For 10 crystals of space group P-3m1, the formation energy, band gap and volume per atom were calculated with PW91. The program used was SIESTA 5.4.2. The table below shows the results. Unlike the other columns, the mean atomic mass is fixed by the formula and needs no calculation.

| crystal | formation energy (eV/atom) | mean atomic mass (u) | band gap (eV) | volume per atom (Å³) |
|---|---|---|---|---|
| CaMg2Bi2 | -0.586 | 101.3 | 0.45 | 30.916 |
| KAgBr2 | -1.181 | 76.7 | 2.37 | 30.531 |
| Mg3Bi2 | -0.237 | 98.2 | 0.00 | 29.077 |
| Mg3Sb2 | -0.395 | 63.3 | 0.21 | 26.922 |
| Mg3As2 | -0.662 | 44.6 | 0.84 | 21.979 |
| Sc9In2SnB3 | -0.518 | 52.4 | 0.00 | 20.372 |
| Mg3P2 | -0.688 | 27.0 | 1.25 | 20.106 |
| Fe2TeSe | 0.087 | 79.6 | 0.00 | 18.444 |
| Sc2InN3 | -1.397 | 41.1 | 1.04 | 12.064 |
| Li2SnN2 | -0.395 | 32.1 | 1.56 | 10.631 |

The series Mg3P2 1.25 eV, Mg3As2 0.84 eV, Mg3Sb2 0.21 eV, Mg3Bi2 0.00 eV differs in one element only, which moves down a group of the periodic table. Along the series the band gap decreases at every step. As a rule of thumb for this table, the higher the formation energy, the smaller the band gap. Not every pair of crystals follows it. Li2SnN2 and Mg3As2 do not follow this tendency. Li2SnN2 has the higher formation energy (-0.395 eV/atom against -0.662 eV/atom), but its band gap is larger (1.56 eV against 0.84 eV).